Computed band gaps of crystals of space group Imma that contain oxygen

For 9 crystals of space group Imma that contain oxygen, we calculated the band gaps with PBEsol in GPAW 26.7.0, and the results are collected below. Before these calculations, all structures had been relaxed using PBE. No calculation is needed for the mean atomic mass, which is fixed by the chemical formula.

| crystal | mean atomic mass (u) | band gap (eV) |
|---|---|---|
| MgAlInO4 | 32.87 | 2.403 |
| SrTiO3 | 36.70 | 1.867 |
| ZnAlInO4 | 38.74 | 1.871 |
| SrZrO3 | 45.37 | 3.482 |
| SrNbO3 | 45.70 | 0.000 |
| Y2BiSbO7 | 56.41 | 2.693 |
| SrHfO3 | 62.82 | 3.897 |
| GeSnBi2O7 | 65.57 | 2.474 |
| CaBi2O4 | 74.58 | 1.603 |

Knowing the mean atomic mass of a crystal in this table tells one little about its band gap.